Crystals that contain magnesium: Debye temperatures

Here you will find calculated values of the Debye temperatures for 8 crystals that contain magnesium. The calculations were done with PBEsol in VASP. The mean atomic mass needs no calculation. It is given by the formula of each crystal.

| crystal | structure | mean atomic mass (u) | elastic Debye temperature (K) |
|---|---|---|---|
| MgCd4Se5 | I-4m2 | 86.9 | 189.67 |
| MgHg2Te3 | I-4m2 | 134.7 | 144.81 |
| Mg2SiGeO6 | Cc | 24.5 | 648.38 |
| MgZnCdSe3 | P3m1 | 73.2 | 219.10 |
| MgZnSi2O6 | C2/c | 24.2 | 603.67 |
| MgSiSe3 | R-3 | 57.9 | 317.56 |
| MgPbSeS | R3m | 85.6 | 267.68 |
| BaMgS2 | P4/mmm | 56.4 | 323.84 |

In most cases, a crystal whose Debye temperature is higher has a mean atomic mass that is lower, although there are exceptions. Not every pair follows the trend. Mg2SiGeO6, whose Debye temperature is higher than that of MgZnSi2O6 (648.38 K versus 603.67 K), has a mean atomic mass of 24.5 u, which is higher than the 24.2 u found for MgZnSi2O6. The Debye temperature ranges from 144.81 K for MgHg2Te3 to 648.38 K for Mg2SiGeO6. The calculations say nothing about whether all of these crystals can be made, and a few of them exist only on paper.